Table of static permittivity, band gap and mean nearest-neighbour distance for crystals that contain lead

This table holds 13 crystals that contain lead. Its columns give the static permittivity, band gap and mean nearest-neighbour distance. All values came from PBEsol calculations in Quantum ESPRESSO 7.5.

| crystal | static relative permittivity | band gap (eV) | mean nearest-neighbour distance (Å) |
|---|---|---|---|
| PbTiO3 (P4mm) | 81.64 | 1.69 | 1.991 |
| BaPbF6 (R-3m) | 11.17 | 3.05 | 2.167 |
| Sr2PbO4 (Pbam) | 14.23 | 1.51 | 2.280 |
| PbF2 (P4_12_12) | 19.16 | 4.12 | 2.324 |
| Ba2PbO4 (Pbam) | 17.55 | 1.22 | 2.332 |
| Ca3PbF8 (Pm-3m) | 11.06 | 4.95 | 2.384 |
| PbF2 (Pnma) | 38.39 | 4.21 | 2.423 |
| Hg3PbF8 (Pm-3m) | 14.23 | 1.62 | 2.425 |
| ZnPbS2 (P-4m2) | 12.63 | 0.58 | 2.471 |
| PbBiClO2 (Cmcm) | 26.75 | 1.90 | 2.476 |
| CsPbF3 (R3c) | 16.17 | 3.31 | 2.486 |
| SrPbF4 (P4/mmm) | 16.54 | 4.15 | 2.509 |
| Sr3PbS4 (Pm-3m) | 53.59 | 1.34 | 2.974 |

Knowing the static permittivity did not help to predict the mean nearest-neighbour distance here. The two were not clearly related. Of all the crystals, PbTiO3 reached the highest static permittivity: 81.64. Ca3PbF8 had the lowest static permittivity: 11.06.